For 14 films with (11-20) faces that contain nitrogen, the mean nearest-neighbour distance and work function were calculated with r2SCAN in the unnamed plane-wave code. The results are given in the following table.

```
crystal           crystal structure    film  mean nearest-neighbour distance (Å)  work function (eV)
ScCu2N2Cl(11-20)              P-6m2   6.3 Å                                 2.00                 4.7
TaN(11-20)                  WC type   7.4 Å                                 2.14                 4.6
MoN(11-20)                  WC type   7.1 Å                                 2.12                 4.4
HfWN2(11-20)                  P-6m2   7.3 Å                                 2.11                 4.3
HfMoN2(11-20)                 P-6m2   5.9 Å                                 2.06                 3.9
Ti2CN(11-20)                   R-3m   4.5 Å                                 2.08                 3.8
Nb2CN(11-20)                   R-3m   6.3 Å                                 2.09                 3.7
Ta6C2N(11-20)                  P312  10.8 Å                                 2.11                 3.6
TiTaCN(11-20)                   R3m   9.2 Å                                 2.09                 3.5
ZrV2CN2(11-20)                 P3m1   6.1 Å                                 1.94                 3.4
HfTiCN(11-20)                   R3m   6.3 Å                                 2.03                 3.3
Hf3N2(11-20)                   R-3m   6.4 Å                                 2.13                 3.2
Ti3AlN4(11-20)                 P3m1   4.8 Å                                 1.88                 3.2
Zr3NbC2N2(11-20)               R-3m   4.8 Å                                 2.20                 3.1
```

The values of mean nearest-neighbour distance do not follow those of work function in any recognizable pattern here. The 7 crystals that contain carbon have a mean work function of 3.5 eV, compared with 4.0 eV for the remaining crystals. The work function ranges from 3.1 eV for Zr3NbC2N2(11-20) to 4.7 eV for ScCu2N2Cl(11-20).